# Films that contain sodium: electron affinity and minimum direct gap

Below you'll find the electron affinity and minimum direct gap of 8 films that contain sodium. Everything was calculated in GPAW at the HSE06@PBE level. Before any of this, the crystal structures were relaxed using PBEsol.

| crystal | crystal structure | film | electron affinity (eV) | minimum direct gap (eV) |
|---|---|---|---|---|
| Na2CdSnTe4(100) | I-42m | 8.2 Å | 4.23 | 1.8 |
| Na2MgCl4(100) | Pbam | 10.3 Å | 2.63 | 5.2 |
| Na3Li2I5(110) | – | 11 Å, Li at the surface | 2.45 | 4.1 |
| Na2Zn2S3(010) | P2_1/c | 10.6 Å | 2.32 | 3.5 |
| Na2Li2TeSe(11-20) | R3m | 11.8 Å | 2.10 | 3.0 |
| NaBr(110) | rock salt | 8.4 Å | 2.07 | 4.8 |
| Na2S(001) | Pnma | 12.5 Å | 1.77 | 2.9 |
| NaSi2N3(110) | Cmc2_1 | 4.8 Å | 1.18 | 4.2 |

Of all the crystals listed, Na2CdSnTe4(100) comes out with the largest electron affinity, 4.23 eV, while NaSi2N3(110) has the smallest, 1.18 eV. There's no obvious trend connecting minimum direct gap with electron affinity in these data.